**Crystals that contain lanthanum: elastic constant C12 and maximum zone-centre phonon frequency without LO shift**

Below you find the elastic constant C12 and maximum zone-centre phonon frequency without LO shift of 16 crystals that contain lanthanum. None of these values were measured. They were calculated with PET-OMAD-S in UPET. The mean atomic mass is not a calculated result. It follows directly from the chemical formula.

```json
[
  {"crystal": "LaS", "structure": "rock salt", "C12 (GPa)": 52.2, "mean atomic mass (u)": 85.5, "max. phonon at Γ, no LO shift (cm⁻¹)": 227.8},
  {"crystal": "La2ZnAgSb4", "structure": "P-4m2", "C12 (GPa)": 53.1, "mean atomic mass (u)": 117.3, "max. phonon at Γ, no LO shift (cm⁻¹)": 153.2},
  {"crystal": "LaPO4", "structure": "I4_1/amd", "C12 (GPa)": 49.6, "mean atomic mass (u)": 39.0, "max. phonon at Γ, no LO shift (cm⁻¹)": 988.1},
  {"crystal": "NaLaS2", "structure": "R-3m", "C12 (GPa)": 52.4, "mean atomic mass (u)": 56.5, "max. phonon at Γ, no LO shift (cm⁻¹)": 246.3},
  {"crystal": "LaOF", "structure": "R-3m", "C12 (GPa)": 8.5, "mean atomic mass (u)": 58.0, "max. phonon at Γ, no LO shift (cm⁻¹)": 395.2},
  {"crystal": "RbLaO2", "structure": "R-3m", "C12 (GPa)": 50.6, "mean atomic mass (u)": 64.1, "max. phonon at Γ, no LO shift (cm⁻¹)": 393.4},
  {"crystal": "LiLa", "structure": "CsCl type", "C12 (GPa)": 22.7, "mean atomic mass (u)": 72.9, "max. phonon at Γ, no LO shift (cm⁻¹)": 293.0},
  {"crystal": "LaGa3Pt", "structure": "I4mm", "C12 (GPa)": 67.7, "mean atomic mass (u)": 108.6, "max. phonon at Γ, no LO shift (cm⁻¹)": 223.6},
  {"crystal": "LaN", "structure": "rock salt", "C12 (GPa)": 136.3, "mean atomic mass (u)": 76.5, "max. phonon at Γ, no LO shift (cm⁻¹)": 77.0},
  {"crystal": "RbLaSe2", "structure": "R-3m", "C12 (GPa)": 23.2, "mean atomic mass (u)": 95.6, "max. phonon at Γ, no LO shift (cm⁻¹)": 139.8},
  {"crystal": "LaZnPt2", "structure": "P4/mmm", "C12 (GPa)": 117.5, "mean atomic mass (u)": 148.6, "max. phonon at Γ, no LO shift (cm⁻¹)": 157.2},
  {"crystal": "LaMg", "structure": "CsCl type", "C12 (GPa)": 33.8, "mean atomic mass (u)": 81.6, "max. phonon at Γ, no LO shift (cm⁻¹)": 191.5},
  {"crystal": "La2Sc2SiPb", "structure": "I4mm", "C12 (GPa)": 4.8, "mean atomic mass (u)": 100.5, "max. phonon at Γ, no LO shift (cm⁻¹)": 243.8},
  {"crystal": "LaCd", "structure": "CsCl type", "C12 (GPa)": 49.4, "mean atomic mass (u)": 125.7, "max. phonon at Γ, no LO shift (cm⁻¹)": 99.5},
  {"crystal": "LaCdGe", "structure": "P6_3mc", "C12 (GPa)": 57.5, "mean atomic mass (u)": 108.0, "max. phonon at Γ, no LO shift (cm⁻¹)": 214.1},
  {"crystal": "KLaO2", "structure": "R-3m", "C12 (GPa)": 48.0, "mean atomic mass (u)": 52.5, "max. phonon at Γ, no LO shift (cm⁻¹)": 399.8}
]
```

Now compare the maximum zone-centre phonon frequency without LO shift with the mean atomic mass. Crystals with a higher maximum zone-centre phonon frequency without LO shift mostly have a lower mean atomic mass. This is a tendency, not a strict rule. Take LaGa3Pt and LaN as a counterexample. Their maximum zone-centre phonon frequency without LO shift values are 223.6 cm⁻¹ and 77.0 cm⁻¹. Their mean atomic mass values are 108.6 u and 76.5 u. So LaGa3Pt has the higher maximum zone-centre phonon frequency without LO shift, but its mean atomic mass is higher. Which crystal has the highest maximum zone-centre phonon frequency without LO shift? The answer is LaPO4, with 988.1 cm⁻¹. The lowest maximum zone-centre phonon frequency without LO shift is found for LaN, with 77.0 cm⁻¹.